## Shear modulus, transverse speed of sound and mean nearest-neighbour distance of crystals of space group P-42_1m

What this table holds is the shear modulus, transverse speed of sound and mean nearest-neighbour distance of 7 crystals of space group P-42_1m. None of it is measured: every value comes from MACE-MPA-0 calculations run in MACE 0.3.16.

```
crystal     shear modulus (GPa)  transverse speed of sound (km/s)  mean nearest-neighbour distance (Å)
TiSiO4                   151.75                             6.008                                 1.82
TiVO4                     86.08                             4.510                                 1.95
La2Si3N4O3                81.36                             4.061                                 1.82
TiNbO4                    73.95                             3.875                                 2.01
Lu2Si3N4O3                85.02                             3.637                                 1.79
TiTaO4                    76.89                             3.301                                 1.99
HfNbO4                    72.89                             3.143                                 2.05
```

If you run down the column, HfNbO4 has the largest mean nearest-neighbour distance at 2.05 Å, and Lu2Si3N4O3 has the smallest at 1.79 Å. On the whole, the higher the shear modulus, the smaller the mean nearest-neighbour distance, as a rule rather than without fail. An exception is TiSiO4: its shear modulus is higher than that of Lu2Si3N4O3 (151.75 GPa against 85.02 GPa), yet its mean nearest-neighbour distance is larger (1.82 Å against 1.79 Å). The series TiVO4 1.95 Å, TiNbO4 2.01 Å, TiTaO4 1.99 Å swaps a single element for the next one down its group, yet the mean nearest-neighbour distance follows no steady direction.